### Maximum shift of a host atom, maximum gap near the Fermi level and maximum atomic spin moment for a set of point defects in crystals that contain silicon

Table contents: maximum shift of a host atom, maximum gap near the Fermi level and maximum atomic spin moment of 11 point defects in crystals that contain silicon, from PBE calculations performed with the unnamed plane-wave code.

```
crystal     crystal structure                                            defect  max. shift of a host atom (Å)  max. gap near the Fermi level (eV)  max. spin moment of an atom (μB)
Si3N4                  P6_3/m         N vacancy (site 2 of 2), cell of 41 atoms                          0.081                               2.356                              0.05
Si9Ge3N16                  P1        N vacancy (site 5 of 16), cell of 27 atoms                          0.127                               1.466                              0.10
MgZnSi2N4                P2_1  Si-on-N antisite (site 2 of 4), cell of 32 atoms                          0.369                               1.891                              0.14
Si2GeN4                  Imma                      Ge vacancy, cell of 55 atoms                          0.136                               1.263                              0.39
MgZnSiGeO6                 R3                      Ge vacancy, cell of 39 atoms                          0.363                               2.828                              0.44
Ge2SiN4                    Pm        Ge vacancy (site 1 of 4), cell of 41 atoms                          0.285                               2.071                              0.64
Hf2SiSnO8               I-4m2                      Si vacancy, cell of 47 atoms                          0.468                               2.093                              0.67
Si3Ge3N8                   Pm        Ge vacancy (site 2 of 3), cell of 41 atoms                          0.204                               2.368                              0.69
SiO2                   C222_1                      Si vacancy, cell of 35 atoms                          0.868                               3.860                              0.71
TiSiO4                     P2        Ti vacancy (site 2 of 2), cell of 35 atoms                          0.441                               2.789                              0.74
LiCrSi2O6                C2/c                      Si vacancy, cell of 39 atoms                          1.791                               0.442                              2.16
```

Crystals with a larger maximum atomic spin moment tend to have a larger maximum shift of a host atom. For the Ge vacancy in Si3Ge3N8 and the Si-on-N antisite in MgZnSi2N4 the trend does not hold: the Ge vacancy in Si3Ge3N8 has the larger maximum atomic spin moment (0.69 μB, 0.14 μB for the Si-on-N antisite in MgZnSi2N4), and its maximum shift of a host atom of 0.204 Å is smaller than the 0.369 Å of the Si-on-N antisite in MgZnSi2N4.

Among the listed crystals, maximum shift of a host atom is largest for the Si vacancy in LiCrSi2O6 (1.791 Å) and smallest for the N vacancy in Si3N4 (0.081 Å). Mean maximum shift of a host atom: 0.786 Å for the 5 crystals that contain oxygen, 0.200 Å for the rest.